This table holds calculated band gap and effective electron mass for 6 crystals that contain scandium. The calculations were done in CP2K at the PBE level.

\begin{tabular}{lrr}
\hline
crystal & band gap (eV) & electron mass (mₑ) \\
\hline
La2YScO6 (P3m1) & 3.3 & 1.3 \\
Sc2TaNbO8 (C2) & 3.3 & 2.3 \\
La2ScAlO6 (P-6m2) & 3.2 & 1.0 \\
ScAlGa2N4 (P3m1) & 2.3 & 0.2 \\
Sc2AlInN4 (I4/mmm) & 0.9 & 0.3 \\
ScAlIn2N4 (Cmmm) & 0.8 & 0.1 \\
\hline
\end{tabular}

Of the crystals in the table, Sc2TaNbO8 has the largest effective electron mass (2.3 mₑ) and ScAlIn2N4 the smallest (0.1 mₑ). If one sorts the crystals by band gap, the effective electron mass mostly increases along with it: a larger band gap tends to come with a larger effective electron mass. One exception is ScAlGa2N4. Its band gap is larger than that of Sc2AlInN4 (2.3 eV against 0.9 eV), and still its effective electron mass, at 0.2 mₑ, is smaller than that of Sc2AlInN4, at 0.3 mₑ. These calculations say nothing about whether all of the crystals can be made, and several of them exist only on paper.